## Table of mean nearest-neighbour distance and density: crystals that contain germanium

This table holds calculated mean nearest-neighbour distance and density for 15 crystals that contain germanium. The method is r2SCAN, and the program is the unnamed code. The column of mean atomic mass follows directly from each formula.

| crystal | structure | mean nearest-neighbour distance (Å) | density (g/cm³) | mean atomic mass (u) |
|---|---|---|---|---|
| LiGa2Ge | Heusler | 2.84 | 5.153 | 54.75 |
| Hf2GeSn | R3m | 2.76 | 10.160 | 137.08 |
| SrAl2Ge2 | P-3m1 | 2.68 | 4.122 | 57.37 |
| ScCuGe | P-62m | 2.60 | 6.228 | 60.38 |
| TaVGe | P3m1 | 2.58 | 10.294 | 101.51 |
| VSiGe | I4mm | 2.58 | 6.216 | 50.55 |
| TiTaSi3Ge | C2 | 2.56 | 7.303 | 64.28 |
| WMoSiGe | P3m1 | 2.52 | 10.324 | 95.13 |
| Mg2SiGeP4 | I-4 | 2.33 | 2.644 | 34.15 |
| Si8Ge2SnC | Cm | 2.24 | 3.527 | 41.72 |
| Ge3C | P2/m | 2.02 | 5.438 | 57.48 |
| MoGeC2 | R3m | 1.99 | 6.400 | 48.15 |
| Zn2GeO3 | P6_3mc | 1.97 | 5.116 | 41.90 |
| Si9GeC4 | Cm | 1.96 | 3.120 | 26.67 |
| Si5Ge2C5 | Cm | 1.83 | 3.075 | 28.81 |

A higher mean atomic mass tends to go with a larger mean nearest-neighbour distance. Against this tendency, the mean atomic mass of WMoSiGe exceeds that of LiGa2Ge (95.13 u against 54.75 u), while its mean nearest-neighbour distance is smaller: 2.52 Å against 2.84 Å.

Another exception: TiTaSi3Ge has a higher mean atomic mass than SrAl2Ge2 (64.28 u against 57.37 u) and still a smaller mean nearest-neighbour distance (2.56 Å against 2.68 Å). The mean atomic mass of SrAl2Ge2 (57.37 u) is close to that of Ge3C (57.48 u). Their mean nearest-neighbour distances, 2.68 Å and 2.02 Å, are not. The mean nearest-neighbour distance is largest for LiGa2Ge, at 2.84 Å, and smallest for Si5Ge2C5, at 1.83 Å.